**Calculated densities of states near the Fermi level of crystals of space group R3m**

Calculated values of densities of states near the Fermi level are tabulated for 10 crystals of space group R3m. The method is MS2 and the program GPAW 26.7.0. All structures were first relaxed using PBEsol. The mean atomic mass needs no calculation beyond the formula itself.

\begin{tabular}{lrr}
\hline
crystal & DOS within 0.2 eV of the Fermi level (states/eV per atom) & mean atomic mass (u) \\
\hline
Li2AlCuAs2 & 0.04 & 42.4 \\
Ga2PN & 0.06 & 46.1 \\
SiGe2Pb & 0.11 & 95.1 \\
Pt4Si3Ge & 0.24 & 117.2 \\
MoSiC2 & 0.37 & 37.0 \\
WSiC2 & 0.39 & 59.0 \\
SiPbAs2 & 0.43 & 96.3 \\
NbSiC2 & 0.44 & 36.3 \\
LiNiSO & 0.62 & 28.4 \\
Ni2AsI & 0.94 & 79.8 \\
\hline
\end{tabular}

Ni2AsI has the highest density of states near the Fermi level in the table (0.94 states/eV per atom) and Li2AlCuAs2 the lowest (0.04 states/eV per atom). No clear link between the mean atomic mass and the density of states near the Fermi level can be seen here.